## Computed maximum gap near the Fermi level and maximum atomic spin moment for a set of manganese-doped crystals

We calculated the maximum gap near the Fermi level and maximum atomic spin moment of 10 manganese-doped crystals with HSE06, using VASP, and collect the results in the table below. The crystal structures used in these calculations had been relaxed beforehand with r2SCAN.

| crystal | crystal structure | defect | max. gap near the Fermi level (eV) | max. spin moment of an atom (μB) |
|---|---|---|---|---|
| PbTiO3 | P4mm | Mn-doped, cell of 40 atoms | 2.13 | 2.88 |
| SrTiO3 | cubic perovskite | Mn-doped, cell of 40 atoms | 2.70 | 2.88 |
| SnO2 | P4_2/mnm | Mn-doped, cell of 24 atoms | 2.46 | 3.02 |
| SiC | zinc blende | Mn-doped, cell of 32 atoms | 1.39 | 3.35 |
| Cu2O | Pn-3m | Mn-doped, cell of 48 atoms | 1.26 | 4.21 |
| Cu2ZnSnS4 | I-4 | Mn-doped, cell of 32 atoms | 1.30 | 4.42 |
| Cd2HgSeS2 | P3m1 | Mn-doped, cell of 24 atoms | 0.95 | 4.47 |
| ZnSe | wurtzite | Mn-doped, cell of 36 atoms | 2.38 | 4.47 |
| TiVO3 | R3c | Mn-doped, cell of 40 atoms | 0.99 | 4.48 |
| PbS | rock salt | Mn-doped, cell of 32 atoms | 0.87 | 4.54 |

For the majority of entries, a crystal whose maximum gap near the Fermi level is larger than that of another has a smaller maximum atomic spin moment. For Mn-doped ZnSe and Mn-doped Cu2O the trend is reversed: Mn-doped ZnSe has the larger maximum gap near the Fermi level of the two (2.38 eV against 1.26 eV), while its maximum atomic spin moment is larger (4.47 μB against 4.21 μB).